### A comparison of elastic constant C33 and volume per atom among crystals that contain arsenic

The table below lists the elastic constant C33 and volume per atom of 13 crystals that contain arsenic, all calculated with MACE-MPA-0 in MACE. Calculations of this kind do not show whether all of these crystals can actually be made, and some of them exist only on paper.

| crystal | C33 (GPa) | volume per atom (Å³) |
|---|---|---|
| Mg4PbAs2P2 (P4/mmm) | 57 | 24.522 |
| SrMnCoAs2 (I-4m2) | 65 | 18.911 |
| CaZn2SbAs (P3m1) | 80 | 23.875 |
| Ca4BiAs (I4mm) | 84 | 30.749 |
| Li2Fe2AsP (P4mm) | 109 | 13.915 |
| ZrZn4Sb2As2 (P4/mmm) | 113 | 22.849 |
| AlAs (NiAs type) | 149 | 18.552 |
| Ga5As2P2N (R3m) | 151 | 20.057 |
| Al3B2Sb2As3 (R3m) | 152 | 21.572 |
| AlGa2BAs2N2 (P3m1) | 163 | 14.904 |
| Cu4AsP (P4mm) | 188 | 13.829 |
| WAs2 (P6_3/mmc) | 300 | 18.884 |
| B4As2PN (R3m) | 371 | 11.518 |

Of the crystals listed, B4As2PN has the highest elastic constant C33 (371 GPa), while the lowest elastic constant C33 belongs to Mg4PbAs2P2 (57 GPa). The elastic constant C33 and the volume per atom broadly move in opposite directions. Where the elastic constant C33 is higher, the volume per atom is usually smaller. Comparing Al3B2Sb2As3 with Li2Fe2AsP shows a departure from the tendency: Al3B2Sb2As3 has the higher elastic constant C33 (152 GPa versus 109 GPa) but the larger volume per atom (21.572 Å³ versus 13.915 Å³). Likewise, ZrZn4Sb2As2 does not follow the tendency when set beside SrMnCoAs2. Its elastic constant C33 of 113 GPa is higher than the 65 GPa of SrMnCoAs2, while its volume per atom, at 22.849 Å³, is larger than the 18.911 Å³ of SrMnCoAs2.